We calculated the minimum direct gaps of 8 crystals that contain indium with HSEsol, using VASP 6.6.1, and collect the results here. The structures used here come from an earlier relaxation with r2SCAN+D3(BJ). The mean atomic mass is not a result of the calculations. It follows directly from the formula.

```
crystal   structure  mean atomic mass (u)  minimum direct gap (eV)
InSbTe2S        R3m                104.77                     0.55
In2TeSe       P-6m2                109.05                     0.59
In2TeSe         R3m                109.05                     0.67
InSbSe3         R3m                 94.70                     0.88
In2TeSe      Pmn2_1                109.05                     0.91
InSe            R3m                 96.90                     1.02
ZnIn2S4      P6_3mc                 60.47                     1.09
InSbS          C2/m                 89.55                     1.81
```

As a rule, the mean atomic mass is lower where the minimum direct gap is larger, with some exceptions. The trend does not hold for In2TeSe (R3m) and InSbTe2S. With 0.67 eV against 0.55 eV, In2TeSe (R3m) has the larger minimum direct gap, and still its mean atomic mass, at 109.05 u, is higher than that of InSbTe2S, at 104.77 u. The minimum direct gap is largest for InSbS, with 1.81 eV, and smallest for InSbTe2S, with 0.55 eV.